We take 8 crystals that contain lutetium and compare their band gap and shortest interatomic distance, calculated with PBEsol using the unnamed plane-wave code. Mean atomic mass is read off the composition, so it is not a result of the runs. Calculated with PBEsol, band gaps are usually smaller than what is measured.

| crystal | structure | band gap (eV) | shortest distance (Å) | mean atomic mass (u) |
|---|---|---|---|---|
| LuN | CsCl type | 0.00 | 2.506 | 94.5 |
| LuZn2 | Imma | 0.00 | 2.500 | 101.9 |
| LuNi2B2C | I4/mmm | 0.00 | 1.489 | 54.3 |
| YLuO3 | cubic perovskite | 0.63 | 2.112 | 62.4 |
| LuAgSe2 | R-3m | 1.49 | 2.801 | 110.2 |
| LuN | zinc blende | 2.16 | 2.196 | 94.5 |
| LuAlO3 | P6_3/mmc | 3.41 | 1.828 | 50.0 |
| LuCl3 | R-3c | 4.63 | 2.574 | 70.3 |

As the shortest interatomic distance goes up, the mean atomic mass mostly goes up with it. Compare LuCl3 and LuZn2. The shortest interatomic distance of LuCl3 is larger (2.574 Å against 2.500 Å), but its mean atomic mass is lower (70.3 u against 101.9 u). Looking at shortest interatomic distance, the range runs from 1.489 Å for LuNi2B2C up to 2.801 Å for LuAgSe2.